Point defects in crystals that contain germanium: calculated defect formation energy and maximum gap near the Fermi level

The following table reports calculated defect formation energy and maximum gap near the Fermi level for 15 point defects in crystals that contain germanium, obtained with PBE in GPAW.

| crystal | crystal structure | defect | defect formation energy (eV) | max. gap near the Fermi level (eV) |
|---|---|---|---|---|
| GeSnO4 | Cmmm | F interstitial, cell of 25 atoms | 1.5 | 1.029 |
| Si4Ge | R-3m | Si-on-Ge antisite, cell of 30 atoms | -0.1 | 0.551 |
| Si2Ge3SnN8 | Pm | Ge vacancy (site 1 of 3), cell of 27 atoms | 8.7 | 1.029 |
| HfSiGe2O8 | P2 | O vacancy (next to 1 Ge, 1 Hf and 1 Si), cell of 23 atoms | 5.1 | 1.602 |
| Si3GeO8 | Pmmm | O vacancy (site 3 of 4), cell of 35 atoms | 4.4 | 3.207 |
| Si5GeN8 | I-4 | Si-on-N antisite (next to 3 Si), cell of 28 atoms | 7.0 | 1.978 |
| Si2Ge | Imm2 | Cu interstitial, cell of 31 atoms | 1.5 | 0.299 |
| Si3Ge3N8 | C2 | Ge vacancy (site 1 of 2), cell of 27 atoms | 7.8 | 1.946 |
| HfGeO4 | I4_1/a | Hf-on-Ge antisite, cell of 24 atoms | -4.8 | 4.208 |
| SiGe2SnO8 | Pmmm | O vacancy (next to 1 Si), cell of 35 atoms | 3.4 | 1.455 |
| GeO2 | P4_2/mnm | Ge vacancy, cell of 23 atoms | 6.2 | 1.368 |
| Si2GeO6 | C2 | Ge vacancy, cell of 35 atoms | 12.2 | 3.436 |
| Zn2GeSnO6 | R3 | Sn vacancy, cell of 39 atoms | 8.9 | 1.383 |
| Si3GeSn4O16 | Imm2 | Sn vacancy (site 3 of 4), cell of 23 atoms | 10.4 | 1.621 |
| Si2GeSnO8 | Cmm2 | O vacancy (next to 1 Ge and 2 Si), cell of 23 atoms | 4.2 | 1.965 |

With a defect formation energy of 12.2 eV, the Ge vacancy in Si2GeO6 stands at the upper end of the range, while the Hf-on-Ge antisite in HfGeO4, at -4.8 eV, marks the lower end. No systematic correlation between the maximum gap near the Fermi level and the defect formation energy is apparent in these data. The defects are neutral, and their energies refer to atoms exchanged with the pure elements.